The table below gives the calculated elastic constant C12 and Young's modulus of 10 crystals of space group I4_1md, obtained with PBEsol in the unnamed plane-wave code.

```json
[
  {"crystal": "NbN", "C12 (GPa)": 158.34, "Young's modulus (GPa)": 600},
  {"crystal": "TiNbCN", "C12 (GPa)": 128.30, "Young's modulus (GPa)": 499},
  {"crystal": "HfNbCN", "C12 (GPa)": 127.48, "Young's modulus (GPa)": 466},
  {"crystal": "ZrNbCN", "C12 (GPa)": 124.55, "Young's modulus (GPa)": 448},
  {"crystal": "TiWN", "C12 (GPa)": 156.00, "Young's modulus (GPa)": 336},
  {"crystal": "GaIrO4", "C12 (GPa)": 65.41, "Young's modulus (GPa)": 262},
  {"crystal": "MoSnO4", "C12 (GPa)": 28.35, "Young's modulus (GPa)": 238},
  {"crystal": "LaAlGe", "C12 (GPa)": 55.45, "Young's modulus (GPa)": 129},
  {"crystal": "LaIrGe", "C12 (GPa)": 70.58, "Young's modulus (GPa)": 64},
  {"crystal": "In2TeS2", "C12 (GPa)": 7.72, "Young's modulus (GPa)": 26}
]
```

The highest Young's modulus belongs to NbN (600 GPa), the lowest Young's modulus to In2TeS2 (26 GPa). The Young's modulus generally follows the elastic constant C12: where one is higher, the other is usually higher. The tendency does not hold for TiWN against HfNbCN: the elastic constant C12 is higher for TiWN (156.00 GPa against 127.48 GPa), whereas its Young's modulus is lower (336 GPa against 466 GPa). LaIrGe and MoSnO4 go against the tendency too. Although the elastic constant C12 of LaIrGe (70.58 GPa) is higher than that of MoSnO4 (28.35 GPa), the Young's modulus of LaIrGe (64 GPa) is lower than that of MoSnO4 (238 GPa). NbN and TiWN are close in elastic constant C12, 158.34 GPa against 156.00 GPa, but not in Young's modulus, 600 GPa against 336 GPa. The 4 crystals that contain niobium have a mean Young's modulus of 503 GPa, against 176 GPa for the rest. The series TiNbCN 499 GPa, ZrNbCN 448 GPa, HfNbCN 466 GPa changes one element down a group, but the Young's modulus neither rises nor falls throughout.